### Effective hole mass, formation energy and volume per atom of crystals of space group P-42_1m

Calculated data: effective hole mass, formation energy and volume per atom of 19 crystals of space group P-42_1m. Method: PBEsol. Program: VASP.

```
crystal,hole mass (mₑ),formation energy (eV/atom),volume per atom (Å³)
HfTiO4,2.3,-3.370,11.337
YNbO4,2.5,-3.192,12.973
MgTa2O6,2.2,-2.935,11.540
MgTaNbO6,2.0,-2.890,11.372
MgNb2O6,2.2,-2.818,11.476
Sr2CdSi2O7,2.6,-2.762,14.759
KLaZrSnO6,1.3,-2.762,13.463
HfSnO4,1.7,-2.674,12.311
VAlO4,2.7,-2.554,9.580
ZrGeO4,1.9,-2.553,11.058
TiGeO4,1.6,-2.426,9.912
SiGeO4,1.3,-2.269,8.710
La2Si3N4O3,1.4,-2.217,12.823
SnSiO4,1.5,-2.215,9.922
Sc2Si3N4O3,1.9,-2.065,10.877
GeSnO4,1.4,-1.746,10.779
Zn2Cd2TeSeS2,0.2,-0.564,24.804
MgS3,0.7,-0.511,22.610
TiAg4Se2S2,1.4,-0.430,22.239
```

Formation energy ranges from -3.370 eV/atom for HfTiO4 to -0.430 eV/atom for TiAg4Se2S2. The formation energy mostly runs against the effective hole mass. A larger effective hole mass tends to mean a lower formation energy.

Compare Sc2Si3N4O3 with KLaZrSnO6. Sc2Si3N4O3 has the larger effective hole mass (1.9 mₑ against 1.3 mₑ), but its formation energy is higher (-2.065 eV/atom against -2.762 eV/atom). The 3 crystals that contain sulfur have a mean formation energy of -0.502 eV/atom. The others have a mean formation energy of -2.591 eV/atom.